Listed below are 6 crystals that contain strontium with their minimum direct gap and formation energy. All values were calculated with PBEsol in the unnamed plane-wave code.

```
crystal           minimum direct gap (eV)  formation energy (eV/atom)
SrSnO3 (Pnma)                       2.102                     -2.3241
SrZrAl2O6 (R32)                     3.595                     -3.0935
Sr2ZrSnO6 (Pmm2)                    3.769                     -2.8192
BaSrTi2O6 (R3m)                     2.130                     -3.2350
SrTiO3 (I4/mcm)                     1.977                     -3.2588
BaSrZr2O6 (R3m)                     3.302                     -3.3502
```

No clear tendency is found when the formation energy is compared with the minimum direct gap in this set. SrSnO3 and BaSrTi2O6 have nearly the same minimum direct gap (2.102 eV and 2.130 eV), but clearly different formation energies: -2.3241 eV/atom and -3.2350 eV/atom.